Please find below the bulk modulus and elastic constant C44 of 14 crystals that contain aluminium, which I calculated with PBE in the unnamed plane-wave code.

\begin{tabular}{lrrr}
\hline
crystal & structure & bulk modulus (GPa) & C44 (GPa) \\
\hline
Sc3AlN4 & R-3m & 207.8 & 136.17 \\
ScAl3O6 & R3 & 206.5 & 107.55 \\
Sc3Al2N5 & I4/mmm & 205.9 & 181.66 \\
AlRu & CsCl type & 204.0 & 124.99 \\
Al3InO6 & R3 & 200.0 & 94.41 \\
CaLaAl2O6 & Fm-3m & 175.4 & 105.47 \\
TiAlNi2 & Heusler & 164.8 & 96.58 \\
KHf2AlO6 & Fm-3m & 147.8 & 47.18 \\
MnAl & P4/mmm & 131.5 & 122.13 \\
La2ScAlO6 & R3 & 122.2 & 31.96 \\
Al6As3P2N & P31m & 83.5 & 37.80 \\
ScAl & CsCl type & 75.9 & 87.66 \\
Al3GaSe6 & R3 & 71.3 & 25.79 \\
AlCuSiSe4 & I-4 & 40.8 & 34.35 \\
\hline
\end{tabular}

Crystals with a higher bulk modulus tend, on the whole, to have a higher elastic constant C44 as well. An exception can be seen in Al3InO6, whose bulk modulus (200.0 GPa) is higher than that of MnAl (131.5 GPa), while its elastic constant C44 (94.41 GPa) is lower than that of MnAl (122.13 GPa). For ScAl3O6 and Sc3Al2N5, the bulk modulus hardly differs (206.5 GPa against 205.9 GPa), while the elastic constant C44 differs clearly (107.55 GPa against 181.66 GPa). The elastic constant C44 ranges from 25.79 GPa for Al3GaSe6 to 181.66 GPa for Sc3Al2N5.